The table below lists the density, mean nearest-neighbour distance and band gap of 10 crystals of three elements, all calculated with PBEsol in Quantum ESPRESSO.

\begin{tabular}{lrrr}
\hline
crystal & density (g/cm³) & mean nearest-neighbour distance (Å) & band gap (eV) \\
\hline
SrClF (P4/nmm) & 4.09 & 2.67 & 5.73 \\
NaYO2 (R-3m) & 4.36 & 2.34 & 4.37 \\
ZnCd4Se5 (I-4m2) & 5.60 & 2.58 & 0.52 \\
TaNbSe5 (P2/m) & 5.67 & 2.43 & 0.17 \\
BaPb2S3 (P-3m1) & 6.46 & 3.01 & 1.09 \\
ReW2O9 (Cmmm) & 6.49 & 1.89 & 0.00 \\
Ge5Sn2Pb3 (I-4m2) & 6.66 & 2.70 & 0.00 \\
CuRh2Sn (Heusler) & 11.21 & 2.65 & 0.00 \\
Ta4Nb3C7 (R-3m) & 11.75 & 2.22 & 0.00 \\
LiAlAu2 (Heusler) & 11.92 & 2.69 & 0.00 \\
\hline
\end{tabular}

On the whole, the density goes down as the band gap goes up. Expect some exceptions. An exception to watch for is BaPb2S3. Its band gap of 1.09 eV is above the 0.52 eV of ZnCd4Se5, and still its density (6.46 g/cm³) is higher than that of ZnCd4Se5 (5.60 g/cm³).